# Results on maximum shift of a host atom, defect formation energy and outward shift of the neighbours for point defects in crystals that contain carbon

This report covers 16 point defects in crystals that contain carbon. Their maximum shift of a host atom, defect formation energy and outward shift of the neighbours were obtained from PET-MAD-S 1.6 calculations carried out in UPET 0.3.1 and are given in the following table.

\begin{tabular}{lrrrrr}
\hline
crystal & crystal structure & defect & max. shift of a host atom (Å) & defect formation energy (eV) & mean outward shift of neighbours (Å) \\
\hline
Ta3NbSi4C8 & P3m1 & Nb-on-Si antisite (site 2 of 4), cell of 48 atoms & 0.18 & 0.8 & 0.15 \\
Ti4C3N & R-3m & C-on-N antisite, cell of 32 atoms & 0.01 & 2.0 & -0.01 \\
Si3C & P3m1 & Si vacancy (next to 3 C), cell of 35 atoms & 2.17 & -0.3 & 0.02 \\
TaC & zinc blende & Ta vacancy, cell of 31 atoms & 0.17 & 3.9 & 0.17 \\
ZrTa2C3 & P-3m1 & C vacancy (site 3 of 4), cell of 35 atoms & 0.09 & 1.4 & 0.09 \\
TaNbC2 & P4/mmm & Ta-on-Nb antisite, cell of 32 atoms & 0.02 & -0.1 & -0.02 \\
TaNb3C4 & Pm-3m & Nb-on-Ta antisite, cell of 32 atoms & 0.02 & 0.1 & 0.02 \\
Hf2TiCN2 & Imm2 & N-on-C antisite, cell of 30 atoms & 0.05 & -1.4 & 0.03 \\
Zr3TaC4 & R-3m & Zr vacancy (site 2 of 2), cell of 31 atoms & 0.08 & 9.0 & 0.07 \\
Ta3NbC4 & Pmmm & Nb-on-Ta antisite (site 1 of 2), cell of 32 atoms & 0.02 & 0.0 & 0.02 \\
Zr4C3N & R-3m & N-on-C antisite (site 1 of 2), cell of 32 atoms & 0.03 & -2.0 & 0.01 \\
Hf2TiAlC4 & Pmmm & Hf vacancy, cell of 31 atoms & 0.07 & 9.9 & 0.04 \\
Hf8C3N5 & C2/m & Hf vacancy (site 2 of 4), cell of 31 atoms & 0.16 & 4.5 & 0.13 \\
WSiC2 & P3m1 & Si-on-C antisite (next to 3 Si and 1 W), cell of 32 atoms & 0.81 & 2.6 & 0.32 \\
Ti2CN & R-3m & Ti vacancy (next to 6 N), cell of 31 atoms & 0.09 & 4.5 & 0.09 \\
Si2Ge3C & Cm & Si vacancy (next to 1 C), cell of 35 atoms & 0.44 & 2.2 & 0.33 \\
\hline
\end{tabular}

The values of outward shift of the neighbours are bounded by those of the Si vacancy in Si2Ge3C and the Ta-on-Nb antisite in TaNbC2, at 0.33 Å and -0.02 Å respectively. Crystals with a larger maximum shift of a host atom tend to have a larger outward shift of the neighbours as well, although the relation is not strict. This does not hold for the Si vacancy in Si3C and the C vacancy in ZrTa2C3. The maximum shift of a host atom is 2.17 Å for the Si vacancy in Si3C and 0.09 Å for the C vacancy in ZrTa2C3, while the outward shift of the neighbours is 0.02 Å and 0.09 Å, so the outward shift of the neighbours of the Si vacancy in Si3C is smaller. The 4 crystals that contain silicon have a mean outward shift of the neighbours of 0.21 Å, compared with 0.05 Å for the others.

The defect energies are stated for neutral defects, with atoms exchanged with the pure elements.